Crystals of space group P-6m2: band gaps

Calculated with G0W0@PBE in VASP 6.6.1: band gaps of 8 crystals of space group P-6m2. Structures come from an earlier relaxation with rev-vdW-DF2. Mean atomic mass is a property of the formula, not a result of these runs.

| crystal | mean atomic mass (u) | band gap (eV) |
|---|---|---|
| AlN | 20.5 | 2.8 |
| GeSiC2 | 31.2 | 2.0 |
| Al2SeS | 41.2 | 2.2 |
| SiSnC2 | 42.7 | 0.8 |
| GaP | 50.3 | 1.4 |
| Ga2SeS | 62.6 | 2.0 |
| SnC | 65.4 | 0.7 |
| In2SeS | 85.2 | 1.1 |

AlN has the largest band gap in the table, 2.8 eV. SnC has the smallest, 0.7 eV. Band gap and mean atomic mass tend to move in opposite directions. A larger band gap usually comes with a lower mean atomic mass. Ga2SeS and SiSnC2 go against this. Ga2SeS has the larger band gap (2.0 eV against 0.8 eV), yet its mean atomic mass is higher: 62.6 u against 42.7 u. Down the group the band gap drops without a break: Al2SeS 2.2 eV, Ga2SeS 2.0 eV, In2SeS 1.1 eV. Mean band gap: 1.2 eV for the 3 crystals that contain carbon, 1.9 eV for the others.